**Calculated elastic constant C11, maximum zone-centre phonon frequency without LO shift and elastic constant C44 of crystals of four elements**

For each of 11 crystals of four elements, elastic constant C11, maximum zone-centre phonon frequency without LO shift and elastic constant C44 are given. These were obtained with PET-MAD-S 1.6, run in UPET.

| crystal | C11 (GPa) | max. phonon at Γ, no LO shift (cm⁻¹) | C44 (GPa) |
|---|---|---|---|
| Li4BN2Cl (P4/mmm) | 63.0 | 1711.26 | 0.1 |
| Al4InBN6 (P3m1) | 184.0 | 1149.56 | 79.0 |
| ZrHfGe2O8 (I-4) | 423.9 | 791.49 | 79.7 |
| Si3Ge3Sn2C2 (R3m) | 134.3 | 734.99 | 42.6 |
| AlGa2AsN2 (P3m1) | 192.4 | 693.02 | 57.2 |
| Nb2MoCN2 (P3m1) | 503.4 | 675.52 | 183.2 |
| Ga6Sb3AsP2 (P3m1) | 112.0 | 355.07 | 33.5 |
| LiAlPtSn (F-43m) | 101.4 | 347.58 | 32.4 |
| Ca3Ag3AsP2 (P-62m) | 119.6 | 259.26 | 44.4 |
| RbInPbP2 (P-4m2) | 23.0 | 223.76 | 0.2 |
| InCu2Au2Sn (I4mm) | 112.9 | 174.28 | 22.8 |

A tendency is seen: as the elastic constant C11 rises, the elastic constant C44 mostly rises with it. Against this trend, the elastic constant C44 of Li4BN2Cl (0.1 GPa) is lower than that of RbInPbP2 (0.2 GPa), even though the elastic constant C11 of Li4BN2Cl (63.0 GPa) is higher than that of RbInPbP2 (23.0 GPa). The mean elastic constant C11 is 84.9 GPa for the 3 crystals that contain phosphorus and 214.4 GPa for all others.